### Table of density of states near the Fermi level and maximum atomic spin moment for films with (100) faces

Table below has 7 films with (100) faces. Columns: density of states near the Fermi level and maximum atomic spin moment. All values calculated with PBEsol in SIESTA. Before these runs, all structures were relaxed with PBE.

```
crystal         crystal structure   film  DOS within 0.2 eV of the Fermi level (states/eV per atom)  max. spin moment of an atom (μB)
Ni3Pt2(100)                  C2/m  3.7 Å                                                      1.919                              0.88
BaCoNiAs2(100)              I-4m2  8.1 Å                                                      0.732                              0.00
Ni3Pt(100)                   C2/m  8.5 Å                                                      1.719                              0.76
NiPt(100)                    C2/m  8.7 Å                                                      1.702                              0.84
Fe2Ru(100)                   Fmmm  5.7 Å                                                      1.171                              2.95
MnFe6(100)                   C2/m  4.4 Å                                                      1.381                              2.90
FeNi3(100)                 I4/mmm  3.5 Å                                                      1.255                              3.04
```

Maximum atomic spin moment and density of states near the Fermi level do not follow each other here in any clear way. Density of states near the Fermi level runs from 0.732 states/eV per atom for BaCoNiAs2(100) up to 1.919 states/eV per atom for Ni3Pt2(100).